## Summary of densities across crystals that contain selenium

Entries: 19 crystals that contain selenium. Columns: densities, as calculated with PBE in VASP. Mean atomic mass comes from the formula alone, not from the calculations. Densities here are likely slightly low, since PBE usually overestimates volumes a little.

| crystal | density (g/cm³) | mean atomic mass (u) |
|---|---|---|
| Au2PtSe4 (P-6m2) | 8.2 | 129.3 |
| BiSb2Se (P4/mmm) | 7.8 | 132.9 |
| PbSe (P6_3mc) | 7.6 | 143.1 |
| Pb2Se (rutile) | 7.5 | 164.5 |
| In2PtSe2 (Immm) | 7.4 | 116.5 |
| WSbSe3 (cubic perovskite) | 7.4 | 108.5 |
| HfPdSe2 (P-4m2) | 7.2 | 110.7 |
| ZrHfSe4 (P4/mmm) | 6.9 | 97.6 |
| NbSnSe4 (P4/mmm) | 6.0 | 87.9 |
| SnSe (I4mm) | 5.9 | 98.8 |
| Ge2Se (R3m) | 5.8 | 74.7 |
| Sb2Se3 (I4/mmm) | 5.7 | 96.1 |
| ZnSe (Cm) | 5.1 | 72.2 |
| SnSe2 (I-42d) | 4.5 | 92.2 |
| Sc4GeSe (I422) | 4.4 | 55.2 |
| Be2Se (P2/c) | 3.9 | 32.3 |
| MgBe2SeS2 (P-6m2) | 3.2 | 30.9 |
| Si2Se (Pm) | 3.0 | 45.0 |
| Ca3Se (Cu3Au type) | 2.6 | 49.8 |

The density and the mean atomic mass tend to rise together, with some exceptions. Not every pair follows this. For Au2PtSe4 the density is 8.2 g/cm³, for Pb2Se it is 7.5 g/cm³, yet the mean atomic mass of Au2PtSe4, at 129.3 u, is lower than the 164.5 u of Pb2Se. Volume per atom: 36.3 Å³ for Pb2Se, 26.1 Å³ for Au2PtSe4. This alone explains why Pb2Se is the less dense crystal even with heavier atoms, since density is mean atomic mass over volume per atom. Au2PtSe4 has the highest density (8.2 g/cm³), Ca3Se the lowest (2.6 g/cm³). A similar density does not ensure a similar mean atomic mass: Pb2Se and WSbSe3 have 7.5 g/cm³ and 7.4 g/cm³, yet 164.5 u and 108.5 u.